### Density and band gap for a set of crystals that contain oxygen

Calculations with PBE in VASP 6.6.1 were performed for 8 crystals that contain oxygen, and the resulting density and band gap are collected in the table below. Unlike the other columns, the mean atomic mass was not calculated but derived from the formula.

```
crystal	structure	mean atomic mass (u)	density (g/cm³)	band gap (eV)
Li4SnS3O	Cmc2_1	28.7	2.707	1.7
TaW3O8	P2/m	71.7	10.360	0.0
Ta2VO6	P-42_1m	56.5	8.009	0.0
HfNbO4	P2_1/m	55.9	8.266	0.0
SrZr2SnO6	Pmm2	48.5	5.434	3.0
Ca2LaNbO6	P4/mmm	40.8	4.228	0.0
ZrNbO4	P4/nbm	41.4	6.094	0.0
Mg3ZnO4	Cmmm	25.3	4.312	3.2
```

Of the crystals listed, TaW3O8 has the highest density, at 10.360 g/cm³, and Li4SnS3O the lowest, at 2.707 g/cm³. For most entries, a higher density is accompanied by a higher mean atomic mass. HfNbO4 and Ta2VO6 run against this tendency. Although HfNbO4 has the higher density (8.266 g/cm³, compared with 8.009 g/cm³ for Ta2VO6), its mean atomic mass of 55.9 u is lower than the 56.5 u of Ta2VO6. Ta2VO6 is the less dense of the two although its atoms are heavier. This is explained by the larger volume per atom of Ta2VO6, 11.7 Å³ against 11.2 Å³ for HfNbO4. Since density is the mean atomic mass divided by the volume per atom, the larger volume outweighs the larger mass. A band gap calculated with PBE usually underestimates the measured value.